## Mean nearest-neighbour distance and density for a set of crystals that contain lead

The table lists the mean nearest-neighbour distance and density of 6 crystals that contain lead, calculated with HSEsol in the unnamed plane-wave code.

```
crystal,mean nearest-neighbour distance (Å),density (g/cm³)
CdPbS2 (P4/mmm),2.828,7.0
Cd3PbSe4 (Pm-3m),2.872,7.5
CdPbSe2 (P4/mmm),2.934,7.8
PbS (rock salt),2.950,7.7
CdPb3Se4 (Pm-3m),2.995,8.1
PbSe (rock salt),3.049,8.4
```

Of all entries, PbSe has the largest mean nearest-neighbour distance, at 3.049 Å, while CdPbS2 has the smallest, at 2.828 Å. Crystals with a larger mean nearest-neighbour distance mostly have a higher density as well. The trend fails for PbS against CdPbSe2. With the larger mean nearest-neighbour distance (2.950 Å against 2.934 Å), PbS has the lower density (7.7 g/cm³ against 7.8 g/cm³).